## Computed minimum optical phonon frequency and effective electron mass for a set of crystals of three elements

This section collects the minimum optical phonon frequency and effective electron mass of 11 crystals of three elements. Every value was obtained from TPSS calculations carried out in VASP.

\begin{tabular}{lrr}
\hline
crystal & min. optical phonon at Γ (cm⁻¹) & electron mass (mₑ) \\
\hline
Mg4HfN4 (P-43m) & 196.48 & 0.3 \\
TaFeSb (half-Heusler) & 183.75 & 0.3 \\
YAlN2 (R-3m) & 162.85 & 0.3 \\
YGaN2 (R-3m) & 88.32 & 0.4 \\
Al4SbAs3 (P-43m) & 83.20 & 0.2 \\
Al2SbAs (P-4m2) & 78.59 & 0.2 \\
Al2SbAs (R3m) & 58.67 & 0.1 \\
SnSiO4 (Pc) & 49.44 & 0.6 \\
ZrGeO4 (P-4m2) & -90.89 & 0.2 \\
KPbF3 (cubic perovskite) & -97.09 & 0.8 \\
HfSnO3 (cubic perovskite) & -173.17 & 0.2 \\
\hline
\end{tabular}

Of the crystals listed, Mg4HfN4 has the highest minimum optical phonon frequency (196.48 cm⁻¹), while the lowest minimum optical phonon frequency belongs to HfSnO3 (−173.17 cm⁻¹). No clear relation between the effective electron mass and the minimum optical phonon frequency is apparent in this table. Separating the table into the 3 crystals that contain oxygen and the rest gives mean values of the minimum optical phonon frequency of −71.54 cm⁻¹ and 94.35 cm⁻¹ respectively.

In the table of phonon frequencies, a negative value stands for an imaginary frequency. Such a mode indicates that the structure is not stable in this form.